The table lists the substitution energy, change in volume per atom and distance to the site's neighbours of 8 point defects in crystals that contain indium, calculated with PBE in VASP.

<table>
<tr><th>crystal</th><th>crystal structure</th><th>defect</th><th>substitution energy (eV)</th><th>change in volume (%)</th><th>mean distance to neighbours (Å)</th></tr>
<tr><td>Sc2AlInN4</td><td>C2/m</td><td>Sr-doped, cell of 32 atoms</td><td>4.716</td><td>3.4</td><td>2.45</td></tr>
<tr><td>AlGa3In2N6</td><td>P3m1</td><td>Cd-doped, cell of 48 atoms</td><td>4.889</td><td>1.8</td><td>2.23</td></tr>
<tr><td>InCu3O2</td><td>R-3m</td><td>Mg-doped, cell of 24 atoms</td><td>-1.324</td><td>1.0</td><td>1.92</td></tr>
<tr><td>Sc3InN4</td><td>I4/mmm</td><td>Hg-doped, cell of 32 atoms</td><td>2.987</td><td>0.7</td><td>2.39</td></tr>
<tr><td>MgIn3</td><td>Cu3Au type</td><td>Cd-doped, cell of 32 atoms</td><td>0.272</td><td>0.6</td><td>3.32</td></tr>
<tr><td>InAg3</td><td>Cu3Au type</td><td>Sn-doped, cell of 32 atoms</td><td>0.157</td><td>0.6</td><td>3.01</td></tr>
<tr><td>In</td><td>I-43m</td><td>Pb-doped, cell of 29 atoms</td><td>-0.030</td><td>0.3</td><td>3.66</td></tr>
<tr><td>GaInSbAs</td><td>P3m1</td><td>Sn-doped, cell of 36 atoms</td><td>0.699</td><td>-0.1</td><td>2.71</td></tr>
</table>

The largest distance to the site's neighbours in the table belongs to Pb-doped In, at 3.66 Å, and the smallest distance to the site's neighbours to Mg-doped InCu3O2, at 1.92 Å. A larger distance to the site's neighbours generally goes with a smaller change in volume per atom, although not in every case.

The tendency does not hold for Sr-doped Sc2AlInN4 and Mg-doped InCu3O2. Although Sr-doped Sc2AlInN4 has a larger distance to the site's neighbours, 2.45 Å compared with 1.92 Å, its change in volume per atom of 3.4 % is larger than the 1.0 % of Mg-doped InCu3O2. Cd-doped MgIn3 and Sn-doped GaInSbAs likewise run against the tendency. With 3.32 Å, Cd-doped MgIn3 has a larger distance to the site's neighbours than Sn-doped GaInSbAs, which has 2.71 Å. Nevertheless, the change in volume per atom of Cd-doped MgIn3 is larger: 0.6 % versus -0.1 %. For the 3 crystals that contain nitrogen, the mean distance to the site's neighbours is 2.36 Å. The remaining crystals average 2.92 Å. Each defect is neutral. The reported energies correspond to exchange of atoms with the pure elements.